This table holds calculated values of the band gap and mean nearest-neighbour distance for 9 crystals that contain cadmium, obtained with r2SCAN+D3(BJ) in VASP 6.6.1.

| crystal | band gap (eV) | mean nearest-neighbour distance (Å) |
|---|---|---|
| CdI2 (P6_3mc) | 2.649 | 3.000 |
| CdS (NiAs type) | 1.306 | 2.729 |
| RbCd2AsSe (I-4m2) | 0.000 | 2.744 |
| CdSe (P3_221) | 0.891 | 2.633 |
| CsCdCl3 (cubic perovskite) | 2.486 | 2.832 |
| Cd2TeS (P-4m2) | 0.951 | 2.631 |
| CdH6C2 (P2_1/c) | 4.095 | 1.209 |
| CdS (zinc blende) | 1.564 | 2.536 |
| MgCd5Se3S3 (P3m1) | 1.417 | 2.549 |

The table shows no clear relation between the band gap and the mean nearest-neighbour distance. The mean nearest-neighbour distance ranges from 1.209 Å for CdH6C2 to 3.000 Å for CdI2.